## Calculated gap between filled and empty levels, outward shift of the neighbours and defect formation energy of point defects in crystals that contain oxygen

The gap between filled and empty levels, outward shift of the neighbours and defect formation energy of 16 point defects in crystals that contain oxygen are shown below. They were computed with VASP 6.6.1 at the PBE level.

```
crystal     crystal structure                                                                                 defect  gap between filled and empty levels (eV)  mean outward shift of neighbours (Å)  defect formation energy (eV)
Al3GaO6                   R-3                                             Al vacancy (site 1 of 2), cell of 39 atoms                                       0.0                                 0.121                        12.093
MgCO3                    R-3c                                                            C vacancy, cell of 39 atoms                                       0.0                                −0.008                         9.970
AlGa3O6                    Cm                                             Ga vacancy (site 1 of 3), cell of 29 atoms                                       0.0                                 0.175                         9.006
Sr2TaAlO6               Fm-3m                                                           Sr vacancy, cell of 39 atoms                                       0.0                                 0.066                         8.128
Ba2Ta2O7                 Imma                                             Ba vacancy (4-fold site), cell of 43 atoms                                       0.0                                 0.073                         8.025
Mg3Zn5O8                   Pm                                             Mg vacancy (site 3 of 3), cell of 31 atoms                                       0.0                                 0.265                         7.927
LiAlO2                   R-3m                                                           Li vacancy, cell of 63 atoms                                       0.0                                 0.048                         4.811
TiFeO3                    R3c                                                            O vacancy, cell of 39 atoms                                       0.0                                 0.007                         4.483
MgZn2O3                  P3m1  O vacancy (next to 4 Zn), +0.75% biaxial strain in the (0001) plane, cell of 23 atoms                                       1.7                                −0.157                         3.798
ScFeBi2O6                  R3                                             Bi vacancy (site 1 of 2), cell of 29 atoms                                       0.0                                 0.203                         3.654
Si3GeO8                  Cmmm                                      Ge-on-Si antisite (site 1 of 2), cell of 24 atoms                                       3.4                                 0.068                         3.236
In2SiGeO7                  Cm                                              O vacancy (site 2 of 5), cell of 32 atoms                                       2.0                                −0.166                         3.222
RbHf2AlS5O               Amm2                                             S vacancy (next to 1 Al), cell of 29 atoms                                       1.0                                −0.268                         3.067
Li2VAlO4                 P2/m                                                    Li-on-Al antisite, cell of 32 atoms                                       0.1                                 0.144                         0.848
LaY2ScO6                   R3                                                     Y-on-La antisite, cell of 40 atoms                                       4.3                                −0.097                        −0.177
ZrHfTi2O8                 I-4                                      Zr-on-Ti antisite (site 2 of 2), cell of 24 atoms                                       3.2                                 0.143                        −0.769
```

Among these crystals, the defect formation energy is highest for the Al vacancy in Al3GaO6 and lowest for the Zr-on-Ti antisite in ZrHfTi2O8. The values are 12.093 eV and −0.769 eV. The defect formation energy and the gap between filled and empty levels tend to move in opposite directions. A higher defect formation energy usually goes with a smaller gap between filled and empty levels. The tendency does not hold for the Ge-on-Si antisite in Si3GeO8 and the Li-on-Al antisite in Li2VAlO4. The defect formation energy of the Ge-on-Si antisite in Si3GeO8 is higher: 3.236 eV against 0.848 eV. But its gap between filled and empty levels is larger: 3.4 eV against 0.1 eV. Each defect is neutral. Its energy is given for atoms exchanged with the pure elements.